This page collects 7 point defects in crystals that contain niobium together with their outward shift of the neighbours, maximum shift of a host atom and density of states near the Fermi level, which we calculated with r2SCAN using VASP.

```
crystal,crystal structure,defect,mean outward shift of neighbours (Å),max. shift of a host atom (Å),DOS within 0.4 eV of the Fermi level (states/eV per atom)
Nb2VN3,R32,"V vacancy, cell of 23 atoms",0.13,0.132,0.3
Nb3CN2,P-6m2,"Nb vacancy (next to 6 N), cell of 23 atoms",0.11,0.125,0.3
Nb3Bi,Pm-3n,"Nb vacancy, cell of 31 atoms",0.01,0.110,0.6
NbH2,fluorite,"Nb vacancy, cell of 47 atoms",-0.01,0.012,0.3
NbW4,I4/mmm,"Nb vacancy, cell of 24 atoms",-0.03,0.030,0.6
ZrNbCN,R3m,"C-on-N antisite, cell of 28 atoms",-0.04,0.056,0.3
Nb2CN,R-3m,"C vacancy, cell of 27 atoms",-0.04,0.067,0.3
```

As a rule of thumb for this table, a larger maximum shift of a host atom goes along with a larger outward shift of the neighbours, though not in every case. The tendency does not hold for the C vacancy in Nb2CN and the Nb vacancy in NbH2. Although the maximum shift of a host atom of the C vacancy in Nb2CN is larger (0.067 Å against 0.012 Å), its outward shift of the neighbours is smaller than that of the Nb vacancy in NbH2 (-0.04 Å against -0.01 Å).